**Crystals that contain aluminium and their calculated minimum direct gaps**

The table below lists the minimum direct gaps of 8 crystals that contain aluminium, calculated with SCAN in VASP. All structures used here were relaxed beforehand with r2SCAN. The mean atomic mass listed in the table follows from the composition and requires no calculation.

```
crystal,structure,minimum direct gap (eV),mean atomic mass (u)
AlPO4,C222_1,6.23,20
Al2O3,Pna2_1,5.95,20
TaAlO4,Cmc2_1,3.78,45
AlGa2InO6,R3,3.52,38
Al3GaAsP3,Pmm2,1.84,40
InAlN2,Cm,1.58,42
TaAlAgIr,F-43m,1.04,127
Al4Sb3P,Pmm2,0.91,63
```

As a rule, though not without exceptions, crystals whose mean atomic mass is higher have a smaller minimum direct gap. One departure from the trend involves TaAlO4 and Al3GaAsP3: TaAlO4 has the higher mean atomic mass of the two (45 u versus 40 u) but the larger minimum direct gap (3.78 eV versus 1.84 eV). For the 4 crystals that contain oxygen, the mean minimum direct gap amounts to 4.87 eV. The remaining crystals average 1.34 eV.

The present calculations give no indication of whether every crystal considered can be synthesised. Some exist only as hypothetical structures.